## Calculated mean nearest-neighbour distance and minimum direct gap of films that contain tellurium

The table below lists the mean nearest-neighbour distance and minimum direct gap of 13 films that contain tellurium, all calculated with PBE in the unnamed code.

```
crystal	crystal structure	film	mean nearest-neighbour distance (Å)	minimum direct gap (eV)
MgCd4Te4S(010)	Cm	4.6 Å	2.6592	2.136
ZnCd4Te5(100)	Imm2	4.6 Å	2.7152	2.002
CdHgTeS(11-20)	P3m1	4.5 Å	2.5551	1.786
MgCdTe2(11-20)	R3m	11.6 Å	2.7931	1.730
CaTiTeO2(11-20)	P3m1	3.7 Å	2.0850	1.706
ZnTe(110)	zinc blende	10.9 Å	2.6349	1.613
ZnCd3Te2Se2(11-20)	P3m1	8.9 Å	2.6283	1.513
In2Te2S(010)	Cm	8.5 Å	2.6130	1.319
CdPbTe2(11-20)	R-3m	9.0 Å	2.8825	1.217
Zn2Hg2TeSe2S(11-20)	R3m	10.7 Å	2.4901	0.823
GeTe(11-20)	R3m	10.6 Å	2.7329	0.692
Al2TeC(11-20)	R3m	9.0 Å	2.1104	0.635
HgTe(10-10)	P3_221	5.5 Å	2.8929	0.390
```

The mean nearest-neighbour distance is largest for HgTe(10-10), at 2.8929 Å, and smallest for CaTiTeO2(11-20), at 2.0850 Å. I could not find a clear connection between the minimum direct gap and the mean nearest-neighbour distance in these results. MgCdTe2(11-20) (minimum direct gap 1.730 eV) and CaTiTeO2(11-20) (minimum direct gap 1.706 eV) are nearly identical in minimum direct gap but not in mean nearest-neighbour distance, which is 2.7931 Å and 2.0850 Å respectively.